This entry records surface energy, work function and mean nearest-neighbour distance of 8 films with (110) faces. The values were calculated with r2SCAN, using the unnamed plane-wave code.

| crystal | crystal structure | film | surface energy (J/m²) | work function (eV) | mean nearest-neighbour distance (Å) |
|---|---|---|---|---|---|
| Ac(110) | fcc | 7.8 Å | 0.715 | 2.71 | 3.884 |
| SrZn2Ag(110) | P4/mmm | 7.3 Å | 0.430 | 3.01 | 2.810 |
| YCu(110) | CsCl type | 7.3 Å | 1.215 | 3.21 | 2.906 |
| PbBi(110) | P4/mmm | 7.5 Å | 0.373 | 3.97 | 3.416 |
| Sc2PtIr(110) | P4/mmm | 6.8 Å | 1.612 | 3.98 | 2.733 |
| Ti2TaBi(110) | P4/mmm | 7.4 Å | 1.322 | 4.20 | 2.794 |
| Sn(110) | fcc | 5.1 Å | 0.290 | 4.31 | 3.150 |
| Pt5Rh(110) | P4/mmm | 5.8 Å | 2.151 | 5.64 | 2.705 |

Where the surface energy was higher, the mean nearest-neighbour distance was mostly smaller. The comparison of Ac(110) with Sn(110) ran the other way. With 0.715 J/m² against 0.290 J/m², Ac(110) had the higher surface energy, yet its mean nearest-neighbour distance of 3.884 Å was larger than the 3.150 Å of Sn(110). The surface energy ranged from 0.290 J/m² for Sn(110) to 2.151 J/m² for Pt5Rh(110).